# Mean nearest-neighbour distance and density for a set of crystals that contain sulfur

I calculated the mean nearest-neighbour distance and density of 14 crystals that contain sulfur with r2SCAN+SOC, using the unnamed code, and collected the results in the table below. The mean atomic mass follows from the chemical formula alone, so it is not a computed result.

```
crystal       structure  mean nearest-neighbour distance (Å)  density (g/cm³)  mean atomic mass (u)
Li2ZnSiSe2S2         C2                                2.271              3.3                  41.2
Cu2ZnSnS4         P-42m                                2.320              4.6                  54.9
Fe2SeS            P-6m2                                2.343              7.0                  55.7
In2S3              Imm2                                2.442              4.0                  65.2
ZnAg2SnS4           I-4                                2.402              4.8                  66.0
AlWSe2S2           Cmmm                                2.396              5.8                  72.1
Zn2TeS             P3m1                                2.417              5.0                  72.6
In2TeS2              Cc                                2.514              4.6                  84.3
Zn3CdTe2SeS          Cm                                2.486              5.4                  84.3
Y3Sb2S            P-3m1                                2.967              5.6                  90.4
TaSbS2            P-6m2                                2.546              7.3                  91.7
Zn3HgTe2SeS          Cm                                2.487              6.0                  95.4
CdPbS2           P4/mmm                                2.860              6.8                  95.9
PbSnS2             R-3m                                2.921              6.4                  97.5
```

The mean nearest-neighbour distance ranges from 2.271 Å for Li2ZnSiSe2S2 up to 2.967 Å for Y3Sb2S. Most crystals with a larger mean nearest-neighbour distance also come out with a higher mean atomic mass. Compare In2S3 with AlWSe2S2. With 2.442 Å against 2.396 Å, In2S3 has a larger mean nearest-neighbour distance, yet its mean atomic mass of 65.2 u is lower than the 72.1 u of AlWSe2S2.